# Crystals of two elements: heat capacity at 300 K, elastic constant C44, volume per atom and linear thermal expansion coefficient at 300 K

For 16 crystals of two elements, I give the heat capacity at 300 K, elastic constant C44, volume per atom and linear thermal expansion coefficient at 300 K below. These are calculated values, obtained with PET-OMAD-S as implemented in UPET 0.3.1.

```
crystal              isobaric heat capacity at 300 K (J/(K·mol of atoms))  C44 (GPa)  volume per atom (Å³)  linear thermal expansion at 300 K (×10⁻⁶/K)
HfNi2 (cubic Laves)                                                 23.94       93.5                  13.3                                         11.1
SrSi2 (P4_332)                                                      22.65       42.4                  22.8                                          9.2
AlPd (P2_13)                                                        23.31       62.3                  14.2                                         12.1
NiH (rock salt)                                                     15.42      121.2                   6.2                                          7.8
AgMo3 (Cu3Au type)                                                  24.17      129.6                  15.4                                         10.1
In2Se3 (R-3c)                                                       24.39       12.4                  25.4                                         10.2
MnSi (CsCl type)                                                    21.62      134.3                  10.6                                          9.5
NbRh3 (Cu3Au type)                                                  23.95      179.9                  14.2                                          8.6
NbIr (P4/mmm)                                                       24.41      119.6                  15.6                                          8.5
YN (rock salt)                                                      21.10      116.4                  14.3                                          9.2
TiAl4 (I4/mmm)                                                      23.44       34.2                  16.1                                         18.6
LuAg2 (I4/mmm)                                                      25.07       42.6                  19.7                                         14.8
Si3Sn (R3m)                                                         21.52       30.3                  23.3                                          4.0
RhRu (P-3m1)                                                        23.48      134.6                  13.4                                          6.8
YZn5 (P6/mmm)                                                       24.67       58.3                  16.2                                         18.3
Hg2Ir (P4/mmm)                                                      24.66       68.8                  20.9                                          8.6
```

The elastic constant C44 and the volume per atom tend to move in opposite directions in this table. Compare AgMo3 with HfNi2: AgMo3 has the higher elastic constant C44 (129.6 GPa versus 93.5 GPa), but a volume per atom (15.4 Å³) that is larger than that of HfNi2 (13.3 Å³). The volume per atom is largest for In2Se3 and smallest for NiH, at 25.4 Å³ and 6.2 Å³ respectively.